The following table gives the band gap, volume per atom and formation energy of 8 crystals that contain scandium, as calculated in VASP with r2SCAN. The mean atomic mass column follows from the chemical formula and does not depend on the calculations.

<table>
<tr><th>crystal</th><th>structure</th><th>mean atomic mass (u)</th><th>band gap (eV)</th><th>volume per atom (Å³)</th><th>formation energy (eV/atom)</th></tr>
<tr><td>Sc3Ru2</td><td>P6_3/m</td><td>67.40</td><td>0.00</td><td>19.798</td><td>-0.3125</td></tr>
<tr><td>Sc2GaP3</td><td>P-6m2</td><td>42.09</td><td>0.00</td><td>18.577</td><td>-0.9431</td></tr>
<tr><td>ScInN2</td><td>P-4m2</td><td>46.95</td><td>1.62</td><td>15.073</td><td>-0.9900</td></tr>
<tr><td>ScTlCu2O4</td><td>P-3m1</td><td>55.05</td><td>0.00</td><td>13.973</td><td>-1.6312</td></tr>
<tr><td>Y3Sc4N7</td><td>Cm</td><td>38.90</td><td>0.47</td><td>12.869</td><td>-2.0775</td></tr>
<tr><td>YSc2N3</td><td>P4/mmm</td><td>36.81</td><td>0.37</td><td>12.629</td><td>-2.0818</td></tr>
<tr><td>Sc6AlGa2InN10</td><td>Amm2</td><td>34.55</td><td>0.74</td><td>10.985</td><td>-1.4160</td></tr>
<tr><td>MgSc2O4</td><td>I4/mmm</td><td>25.46</td><td>2.89</td><td>10.787</td><td>-3.1775</td></tr>
</table>

- The largest volume per atom in the table belongs to Sc3Ru2 (19.798 Å³), and the smallest belongs to MgSc2O4 (10.787 Å³).
- In most cases, a larger volume per atom goes together with a higher mean atomic mass.
- One exception: Sc2GaP3 has a larger volume per atom than ScTlCu2O4 (18.577 Å³ against 13.973 Å³), while the mean atomic mass of Sc2GaP3 is lower (42.09 u against 55.05 u).
- The 4 crystals that contain nitrogen have a mean volume per atom of 12.889 Å³. For the others, the mean is 15.784 Å³.